For 8 crystals of space group Cmm2 that contain cobalt, the volume per atom and net spin moment per atom shown below come from calculations with PBEsol, run in VASP. No calculation was needed for the mean atomic mass, which the formula determines.

| crystal | volume per atom (Å³) | net moment per atom (μB) | mean atomic mass (u) |
|---|---|---|---|
| ZrCo5NiSi6 | 11.757 | 0.0 | 47.16 |
| MgCo3Ni3Sn6 | 15.762 | 0.1 | 83.80 |
| FeCo2Ni2W3 | 12.258 | 0.3 | 105.33 |
| MnFe2CoB2 | 8.513 | 0.8 | 41.20 |
| Co5Ir3 | 11.837 | 0.8 | 108.92 |
| Fe3Co2Ni2W | 11.064 | 1.0 | 73.33 |
| Co13Rh3 | 11.046 | 1.4 | 67.18 |
| FeCo | 10.861 | 2.1 | 57.39 |

MgCo3Ni3Sn6 tops the list for volume per atom with 15.762 Å³, while MnFe2CoB2 comes last with 8.513 Å³. By and large, the higher the mean atomic mass, the larger the volume per atom.

Not every pair fits. With a mean atomic mass of 108.92 u, Co5Ir3 is ahead of MgCo3Ni3Sn6 at 83.80 u, but its volume per atom of 11.837 Å³ is smaller than the 15.762 Å³ of MgCo3Ni3Sn6. Among the 4 crystals that contain nickel, the mean volume per atom is 12.710 Å³. For all the others it is 10.564 Å³.

Some of these crystals exist only on paper, and calculations of this kind cannot show which of them can be made.